Listed below are 12 crystals of space group Pm together with their Young's modulus, volume per atom and formation energy. These quantities were computed with PET-OMat-S, and the calculations were run in UPET.

```
crystal        Young's modulus (GPa)  volume per atom (Å³)  formation energy (eV/atom)
NiCu2Ag3Sn2                     65.5                16.685                       0.040
Al3As3N8                       183.7                12.080                      −0.156
In2AsP                          72.2                28.023                      −0.226
Al2Ga3In3As8                    81.0                25.806                      −0.314
Al2Ga7InAs10                    90.4                24.325                      −0.342
Co4Si3Ge                       219.9                12.121                      −0.422
PdPt3SiGe3                     129.5                16.424                      −0.507
Li8Ga2Au4AsP                    58.3                15.074                      −0.541
Al3Ga3CoNiPt2                  160.3                15.241                      −0.604
Ta2NbCN2                       407.0                11.835                      −0.858
Zr2Hf2Nb2C3N3                  373.8                11.947                      −1.268
Sc2AlGaN4                      145.0                12.761                      −1.297
```

As a rule, though with some deviations, the crystals whose volume per atom is larger are those whose Young's modulus is lower. A counterexample is provided by Al2Ga7InAs10 and Li8Ga2Au4AsP. With a volume per atom of 24.325 Å³, Al2Ga7InAs10 exceeds the 15.074 Å³ of Li8Ga2Au4AsP in this respect, yet its Young's modulus is higher: 90.4 GPa, as opposed to 58.3 GPa for Li8Ga2Au4AsP. Another exception concerns Al2Ga3In3As8, whose volume per atom of 25.806 Å³ is larger than the 16.685 Å³ of NiCu2Ag3Sn2, while its Young's modulus of 81.0 GPa is nonetheless higher than the 65.5 GPa of NiCu2Ag3Sn2. Although the volume per atom of Al3As3N8 (12.080 Å³) is close to that of Zr2Hf2Nb2C3N3 (11.947 Å³), the two crystals differ markedly in Young's modulus: 183.7 GPa against 373.8 GPa.